### Minimum direct gaps of crystals that contain carbon

For 8 crystals that contain carbon we computed the minimum direct gaps with HLE16 in VASP, and the results are collected in the table. We did not relax the structures with the same method. They had been relaxed with r2SCAN+D3(BJ) before these calculations. The mean atomic mass is included for reference and is simply worked out from the formula of each crystal.

\begin{tabular}{lrr}
\hline
crystal & minimum direct gap (eV) & mean atomic mass (u) \\
\hline
CS2 (rutile) & 3.394 & 25.4 \\
H8C13O (P2/c) & 2.756 & 8.2 \\
Se2C (rutile) & 2.680 & 56.7 \\
H8C13S (P2/c) & 2.634 & 8.9 \\
H8SeC13 (P2/c) & 2.533 & 11.1 \\
TeH8C13 (P2/c) & 2.403 & 13.3 \\
Te2C (rutile) & 1.534 & 89.1 \\
As2H2C9S2Cl2 (P-1) & 0.951 & 23.2 \\
\hline
\end{tabular}

Sorted from the largest minimum direct gap to the smallest minimum direct gap, the list starts with CS2 at 3.394 eV and ends with As2H2C9S2Cl2 at 0.951 eV. We looked for a trend between the minimum direct gap and the mean atomic mass here and found none worth stating. For Se2C the minimum direct gap is 2.680 eV, for H8C13S it is 2.634 eV, almost the same. Their mean atomic mass, on the other hand, is 56.7 u and 8.9 u.